The table below lists the calculated density, mean nearest-neighbour distance and formation energy of 9 crystals of space group C2/m, obtained with LDA in VASP.

\begin{tabular}{lrrr}
\hline
crystal & density (g/cm³) & mean nearest-neighbour distance (Å) & formation energy (eV/atom) \\
\hline
CsRb4 & 1.951 & 4.64 & -0.0098 \\
NbMo7 & 10.341 & 2.70 & -0.0505 \\
NbAl6Co & 4.540 & 2.61 & -0.2773 \\
NiCu4 & 9.687 & 2.46 & -0.0012 \\
TaNb5N6 & 9.644 & 2.20 & -1.4265 \\
BaHfH6 & 7.345 & 2.03 & -0.4410 \\
Ir3RuO8 & 10.786 & 1.94 & -1.2714 \\
Co3Pd2PtO6 & 9.591 & 1.89 & -1.1930 \\
Ga2O3 & 6.053 & 1.85 & -2.2454 \\
\hline
\end{tabular}

Reading down the column, CsRb4 has the largest mean nearest-neighbour distance, 4.64 Å, and Ga2O3 the smallest, 1.85 Å. If the rows are compared pairwise, the one with the larger mean nearest-neighbour distance usually also has the higher formation energy. NbMo7 runs against this trend. Its mean nearest-neighbour distance is larger than that of NiCu4 (2.70 Å against 2.46 Å), yet its formation energy is lower (−0.0505 eV/atom against −0.0012 eV/atom). Usually the volumes obtained with LDA are slightly too small, and the densities accordingly slightly too high.